**Crystals that contain gallium and their computed volume per atom and density**

I calculated the volume per atom and density of 10 crystals that contain gallium with PET-OMat-S, using UPET, and put the results in the table below. The mean atomic mass column comes straight from the chemical formula, not from the calculations.

```
crystal       structure  volume per atom (Å³)  density (g/cm³)  mean atomic mass (u)
Al2GaH9           P-3m1                  10.3             1.78                    11
Zn2AlGa2InO8         Pm                  11.4             5.63                    39
Al2GaInN4         I-42m                  12.1             5.05                    37
ScAlGa2N4          P3m1                  12.2             4.56                    33
Sc2GaInN4          P3m1                  14.3             4.81                    41
Ga12Mo             Im-3                  17.6             6.75                    72
CrGa4              Immm                  18.2             6.03                    66
Ga6As4PN           Pmm2                  20.9             5.05                    64
AlGa3SbAs3           Cm                  25.2             4.79                    73
GaIn3Sb2As2        Pmm2                  31.4             5.33                   101
```

The volume per atom ranges from 10.3 Å³ for Al2GaH9 up to 31.4 Å³ for GaIn3Sb2As2. I see a tendency for a larger volume per atom to come with a higher mean atomic mass, with a few entries that don't follow it. One case that doesn't fit is ScAlGa2N4 compared with Zn2AlGa2InO8. The volume per atom of ScAlGa2N4 is 12.2 Å³ and that of Zn2AlGa2InO8 is 11.4 Å³, but the mean atomic mass of ScAlGa2N4 (33 u) is lower than the 39 u of Zn2AlGa2InO8. The 3 crystals that contain arsenic have a mean volume per atom of 25.8 Å³, the others one of 13.7 Å³.